## Crystals of space group P-6m2 that contain tin: Poisson's ratio and c-axis phonon-limited resistivity at 300 K

With PBEsol in the unnamed code, the Poisson's ratio and c-axis phonon-limited resistivity at 300 K were calculated for 10 crystals of space group P-6m2 that contain tin. The table collects the results.

```
crystal,Poisson's ratio,c-axis phonon-limited resistivity at 300 K (μΩ cm)
InNi6Sn,0.329,11.33
InAu2Sn,0.386,16.93
InCu2Sn,0.338,8.06
InAg6Sn,0.360,6.88
InCu6Sn,0.345,5.86
Ag2AuSn,0.432,11.50
Cu3Pd3Sn2,0.359,9.84
In2Ni3Sn,0.296,4.36
Ti4InSnC2,0.207,36.98
Ni3Cu3Sn2,0.340,6.80
```

Of all entries, Ti4InSnC2 has the highest c-axis phonon-limited resistivity at 300 K (36.98 μΩ cm) and In2Ni3Sn the lowest (4.36 μΩ cm). Knowing the c-axis phonon-limited resistivity at 300 K of a crystal here says little about its Poisson's ratio. InNi6Sn and Ag2AuSn have nearly the same c-axis phonon-limited resistivity at 300 K (11.33 μΩ cm and 11.50 μΩ cm) but clearly different Poisson's ratio: 0.329 against 0.432.